For 12 crystals that contain barium, the formation energy and elastic constant C33 were calculated with MACE-MPA-0 using MACE, and the results are collected in the table below.

| crystal | structure | formation energy (eV/atom) | C33 (GPa) |
|---|---|---|---|
| BaNiCuP2 | I-4m2 | -0.6505 | 94 |
| BaLiP | P-62m | -0.8378 | 78 |
| Ba2SrBiP | P4/mmm | -0.9087 | 62 |
| BaCaCu2Se4 | P4/mmm | -0.9666 | 67 |
| BaCaCd2O4 | P4/mmm | -1.8335 | 124 |
| BaSrIrO4 | I4mm | -2.0318 | 212 |
| Ba3Ga2O6 | I4/mmm | -2.4215 | 170 |
| BaCaC2O6 | R-3m | -2.4290 | 62 |
| Ba2TaPbO6 | P4/mmm | -2.5328 | 188 |
| Ba2TaAsO6 | P4/mmm | -2.6153 | 148 |
| BaCaTa2O6 | P4/mmm | -2.9569 | 333 |
| Ba3Hf2TaO9 | P4/mmm | -3.3567 | 296 |

There is a broad tendency for a higher formation energy to go with a lower elastic constant C33. BaNiCuP2 and BaCaC2O6 go against this tendency. BaNiCuP2 has the higher formation energy (-0.6505 eV/atom against -2.4290 eV/atom), yet its elastic constant C33 is higher (94 GPa against 62 GPa). Averaged over the 8 crystals that contain oxygen, the formation energy is -2.5222 eV/atom. The remaining crystals average -0.8409 eV/atom.